**Crystals of space group Cm and their volume per atom and band gap**

This table covers 9 crystals of space group Cm. For each crystal it gives the volume per atom and band gap. The values come from calculations with PBE in Quantum ESPRESSO.

| crystal | volume per atom (Å³) | band gap (eV) |
|---|---|---|
| ZnCdHgTe3 | 34.09 | 0.169 |
| Al4In2As5P | 24.85 | 1.071 |
| KScCd2F8 | 19.48 | 3.616 |
| Al3Ga2As3N2 | 17.56 | 0.000 |
| ZnAl | 15.86 | 0.000 |
| Ti7NiSi8 | 14.73 | 0.000 |
| ZrTa2CdO8 | 13.46 | 3.262 |
| Al3In2CuO8 | 11.39 | 0.000 |
| MgZnSi2O6 | 9.82 | 3.182 |

The largest volume per atom in the table belongs to ZnCdHgTe3, at 34.09 Å³. The smallest belongs to MgZnSi2O6, at 9.82 Å³. Sort the crystals by band gap. The volume per atom then follows no clear trend. Group the crystals by whether they contain oxygen. There are 3 that do, with a mean volume per atom of 11.56 Å³. The others have a mean volume per atom of 21.09 Å³.